This table gives calculated values of change in volume per atom and maximum gap near the Fermi level for 18 point defects in crystals that contain arsenic. The calculations were done with PBEsol in VASP.

```
crystal      crystal structure                                                               defect  change in volume (%)  max. gap near the Fermi level (eV)
Ga3As2P                 P6_3mc                                           In-doped, cell of 36 atoms                 1.268                               0.637
Ru2BiAsO6                   R3                                            P-doped, cell of 40 atoms                 0.713                               0.667
Ir2SbAsS2                 P2_1                                           Te-doped, cell of 24 atoms                 0.410                               1.024
Al2Ga2SbAs3              P-4m2                                           Ge-doped, cell of 32 atoms                -1.453                               0.539
Ga4As3P                     Pm                                                             16.7% Ge                 0.039                               0.368
In3AsP2                  I-4m2                                            S-doped, cell of 30 atoms                 0.394                               0.204
GaInAsP                  P-4m2  Cd-doped, +1.5% biaxial strain in the (001) plane, cell of 32 atoms                 1.040                               0.237
Al6As5P                     Cm                                           Ga-doped, cell of 36 atoms                -0.056                               1.330
Al3AsP2                   P3m1                                           Te-doped, cell of 54 atoms                 0.977                               1.204
BaZnAsF                 P4/nmm                                                              12.5% O                 0.921                               0.366
CsLaAsCl                   R3m                                           Se-doped, cell of 28 atoms                 0.205                               1.515
Al4AsP3                  I-42m   C-doped, −0.5% biaxial strain in the (001) plane, cell of 32 atoms                -2.622                               1.159
Al3Ga2As3P2                 Cm                                                             11.1% Si                -0.815                               1.321
GaAl3As4                   R3m                                                             8.33% Si                -0.205                               0.629
Ca3AsCl3                 Pm-3m                                           Se-doped, cell of 28 atoms                 0.572                               1.750
K2Mg2SbAs                 C2/c                                           Te-doped, cell of 24 atoms                 2.743                               1.199
Ga2AsP                     R3m                                            C-doped, cell of 32 atoms                -3.848                               0.714
Al6Sb3As2P                P31m                                           Ga-doped, cell of 36 atoms                -0.144                               0.256
```

Sorting the table by change in volume per atom does not put the maximum gap near the Fermi level into any recognisable order. Of the crystals in the table, Se-doped Ca3AsCl3 has the largest maximum gap near the Fermi level, at 1.750 eV, and S-doped In3AsP2 has the smallest, at 0.204 eV.